## Table: change in volume per atom and distance to the site's neighbours, tantalum-doped crystals that contain silicon

For each of 20 tantalum-doped crystals that contain silicon, the change in volume per atom and distance to the site's neighbours were calculated with PBEsol, using VASP, and are entered in the table.

| crystal | crystal structure | defect | change in volume (%) | mean distance to neighbours (Å) |
|---|---|---|---|---|
| CaMgSi | Pnma | Ta-doped, cell of 24 atoms | -4.343 | 3.094 |
| YIr2Si2 | P4/nmm | Ta-doped, cell of 30 atoms | -1.439 | 3.116 |
| ZrTiSi4 | F222 | Ta-doped, cell of 36 atoms | -1.186 | 2.701 |
| ZrPt3Si4 | Pm | Ta-doped, −3% biaxial strain in the (001) plane, cell of 32 atoms | -0.634 | 2.715 |
| HfNi2Si2 | I4/mmm | Ta-doped, cell of 45 atoms | -0.566 | 2.933 |
| Hf2SiSnO8 | I-4m2 | Ta-doped, cell of 24 atoms | -0.206 | 1.982 |
| NbSi3C4 | P3m1 | Ta-doped, cell of 32 atoms | -0.039 | 2.078 |
| NbSi2 | P6_422 | Ta-doped, cell of 27 atoms | -0.037 | 2.695 |
| YNbSi4 | Amm2 | Ta-doped, cell of 30 atoms | -0.036 | 2.712 |
| NbSi2C3 | I-4m2 | Ta-doped, cell of 30 atoms | 0.020 | 2.066 |
| NbWSi3C5 | P3m1 | Ta-doped, cell of 40 atoms | 0.031 | 2.075 |
| NbSiC2 | P6_3mc | Ta-doped, cell of 32 atoms | 0.042 | 2.068 |
| Si2GeSnO8 | Immm | Ta-doped, cell of 48 atoms | 0.195 | 1.988 |
| ZrHfTi2Si8 | Pm | Ta-doped, cell of 24 atoms | 0.356 | 2.723 |
| Ti3VSi8 | C222 | Ta-doped, cell of 24 atoms | 0.486 | 2.679 |
| WMo2Si6 | C222 | Ta-doped, cell of 36 atoms | 0.578 | 2.627 |
| TiNiSi2 | P4/mmm | Ta-doped, cell of 32 atoms | 0.772 | 2.646 |
| TiSi2O6 | C222 | Ta-doped, cell of 36 atoms | 0.828 | 1.900 |
| SiGeO4 | Cmmm | Ta-doped, cell of 24 atoms | 4.220 | 1.987 |
| SnSiO4 | P2_1 | Ta-doped, cell of 24 atoms | 10.441 | 1.962 |

Where the change in volume per atom is larger, the distance to the site's neighbours tends to be smaller. Compare Ta-doped Ti3VSi8 with Ta-doped Hf2SiSnO8: Ta-doped Ti3VSi8 has the larger change in volume per atom (0.486 % against -0.206 %) but the larger distance to the site's neighbours (2.679 Å against 1.982 Å). A further case: change in volume per atom is 0.356 % for Ta-doped ZrHfTi2Si8 and -0.039 % for Ta-doped NbSi3C4, so Ta-doped ZrHfTi2Si8 has the larger change in volume per atom. Even so, the distance to the site's neighbours of Ta-doped ZrHfTi2Si8 (2.723 Å) is larger than that of Ta-doped NbSi3C4 (2.078 Å). For the 3 entries that contain tin, the mean change in volume per atom comes to 3.477 %, against -0.056 % for the others. Of all entries, Ta-doped SnSiO4 shows the largest change in volume per atom (10.441 %) and Ta-doped CaMgSi the smallest (-4.343 %).